**Calculated outward shift of the neighbours, defect formation energy and maximum shift of a host atom for point defects in crystals that contain silicon**

Outward shift of the neighbours, defect formation energy and maximum shift of a host atom of 9 point defects in crystals that contain silicon, from PBE calculations in GPAW 26.7.0.

| crystal | crystal structure | defect | mean outward shift of neighbours (Å) | defect formation energy (eV) | max. shift of a host atom (Å) |
|---|---|---|---|---|---|
| SiGe | Cm | Si-on-Ge antisite (site 3 of 5), cell of 30 atoms | −0.04 | −0.1 | 0.047 |
| SiC | P6_3mc | C vacancy (site 2 of 2), −0.75% biaxial strain in the (0001) plane, cell of 31 atoms | 0.00 | 3.9 | 0.070 |
| W3MoSi8 | Pmmm | W vacancy (site 2 of 2), cell of 23 atoms | −0.06 | 3.1 | 0.071 |
| RhSi | P2_13 | Si vacancy, cell of 31 atoms | 0.05 | 1.8 | 0.117 |
| W2MoSi6 | C222 | W vacancy, cell of 35 atoms | −0.08 | 2.2 | 0.130 |
| SiGe5N8 | R-3m | N vacancy (next to 4 Ge), cell of 27 atoms | −0.02 | 2.3 | 0.160 |
| Si5Ge3 | R3m | Ge vacancy (site 3 of 3), cell of 31 atoms | −0.14 | 3.2 | 0.241 |
| MoSi3C4 | P3m1 | Si vacancy (site 1 of 3), cell of 31 atoms | 0.22 | 6.4 | 0.269 |
| SiPbC2 | P-4m2 | Si vacancy, cell of 31 atoms | 0.43 | 7.0 | 0.430 |

Where defect formation energy is higher, maximum shift of a host atom is mostly larger as well. Against the trend, the C vacancy in SiC has a higher defect formation energy than the W vacancy in W2MoSi6, 3.9 eV against 2.2 eV, while its maximum shift of a host atom of 0.070 Å is smaller than the 0.130 Å of the W vacancy in W2MoSi6. Defect formation energy ranges from −0.1 eV for the Si-on-Ge antisite in SiGe to 7.0 eV for the Si vacancy in SiPbC2. Each defect is neutral, and its energy counts atoms as exchanged with the pure elements.